Young's modulus and formation energy for a set of crystals that contain nickel: calculated values

Listed below are 8 crystals that contain nickel together with their Young's modulus and formation energy. Each value is the result of a PBEsol calculation performed in VASP 6.6.1.

| crystal | Young's modulus (GPa) | formation energy (eV/atom) |
|---|---|---|
| Ga3NiRu2 (P-3m1) | 235 | -0.3803 |
| TiAl3Ni4 (Im-3m) | 205 | -0.6036 |
| Ni2SiGe (P2_1/m) | 200 | -0.4791 |
| Zn2NiPt (Pmmm) | 189 | -0.4107 |
| LaNi2B2C (I4/mmm) | 188 | -0.4743 |
| Al4NiPt2Ru (Pmmm) | 178 | -0.8498 |
| CoNiSe4 (P2/m) | 125 | -0.3405 |
| HfNi (Cmcm) | 96 | -0.5276 |

No clear relation between the formation energy and the Young's modulus can be seen in this table.